**Band gaps computed for crystals that contain thallium**

This file covers 11 crystals that contain thallium. Their band gaps are results of calculations with PBEsol in GPAW 26.7.0, not measured values. All calculations start from structures previously relaxed with r2SCAN. Mean atomic masses are included for reference. They follow from the formula of each crystal.

| crystal | structure | band gap (eV) | mean atomic mass (u) |
|---|---|---|---|
| TlBiS2 | R-3m | 0.34 | 119 |
| Ga5Tl3C6 | Pm | 0.00 | 74 |
| InTlSe2 | I4/mcm | 0.53 | 119 |
| TlSe | P6_3/mmc | 0.00 | 142 |
| TlCuSeS | Pmm2 | 0.00 | 95 |
| InTlS2 | I4/mcm | 0.75 | 96 |
| Tl2SnBiAsS6 | P3 | 0.81 | 91 |
| TaTlS3 | Pnma | 0.48 | 96 |
| TlSbS3 | Pnma | 0.00 | 84 |
| TlAg3Se2 | C2/m | 0.33 | 114 |
| TlBiTe2 | R-3m | 0.33 | 167 |

TlCuSeS and TaTlS3 differ little in the mean atomic mass, at 95 u and 96 u, but their band gap, 0.00 eV and 0.48 eV, is distinctly different. Within the present data, the mean atomic mass gives little indication of the band gap.